Table: minimum direct gap, electron affinity and ionisation energy for films with (11-20) faces

Here I collect 6 films with (11-20) faces together with their minimum direct gap, electron affinity and ionisation energy. All values come from my own HSE06 calculations in Quantum ESPRESSO 7.5. The geometries used here come from an earlier relaxation with r2SCAN, which is a different method.

```
crystal,crystal structure,film,minimum direct gap (eV),electron affinity (eV),ionisation energy (eV)
CaZn2P2(11-20),P-3m1,6.0 Å,1.585,3.2,4.63
YH2Cl(11-20),P6/mmm,15.2 Å,1.932,3.2,5.12
AlBN2(11-20),P3m1,8.6 Å,3.858,2.0,5.82
Al2PN(11-20),P3m1,5.2 Å,2.474,3.6,5.86
B2PN(11-20),R3m,5.8 Å,2.082,3.9,5.94
Al2O3(11-20),R3m,9.0 Å,5.220,2.7,7.75
```

If I compare two crystals from the table, the one with the higher ionisation energy more often than not has the larger minimum direct gap. I would point to B2PN(11-20) and AlBN2(11-20) as a case that goes against this. Although B2PN(11-20) has the higher ionisation energy (5.94 eV, compared with 5.82 eV), its minimum direct gap (2.082 eV) is smaller than that of AlBN2(11-20) (3.858 eV). At one end of the range in ionisation energy stands Al2O3(11-20) with 7.75 eV, at the other CaZn2P2(11-20) with 4.63 eV.